Calculated mean nearest-neighbour distance and surface energy for films that contain tantalum

Below are 14 films that contain tantalum, each with its mean nearest-neighbour distance and surface energy as calculated with PET-OMat-S in UPET 0.3.1.

| crystal | crystal structure | film | mean nearest-neighbour distance (Å) | surface energy (J/m²) |
|---|---|---|---|---|
| TaNb3(110) | Fm-3m | 4.6 Å | 2.7413 | 2.12 |
| Ta2W2Mo(010) | Cm | 6.7 Å | 2.7076 | 2.85 |
| TaGe2(0001) | P6_222 | 9.0 Å | 2.6586 | 1.50 |
| TaMo(100) | Cmmm | 4.9 Å | 2.6538 | 2.93 |
| HfTa2Si6(001) | C222 | 13.3 Å | 2.5816 | 1.89 |
| TiTaSi4(010) | Amm2 | 5.3 Å | 2.4972 | 1.92 |
| TaMnSi4(100) | C2/m | 15.6 Å | 2.4923 | 1.35 |
| TaCo2Cu(11-20) | P3m1 | 8.0 Å | 2.4050 | 1.50 |
| HfTa2C3(001) | I4/mmm | 6.7 Å | 2.2048 | 1.46 |
| Ta2C(10-10) | CdI2 type | 13.4 Å | 2.1655 | 3.22 |
| TiTaC2(11-20) | R-3m | 9.4 Å | 2.1345 | 3.30 |
| TiTa2C3(10-10) | P-3m1 | 10.8 Å | 2.0961 | 3.45 |
| TaVC2(10-10) | R-3m | 5.3 Å | 1.9794 | 3.02 |
| Ta2O5(010) | Cmmm | 6.5 Å | 1.9389 | 0.65 |

In this table the surface energy and the mean nearest-neighbour distance show no clear relation. The mean nearest-neighbour distance ranges from 1.9389 Å for Ta2O5(010) up to 2.7413 Å for TaNb3(110).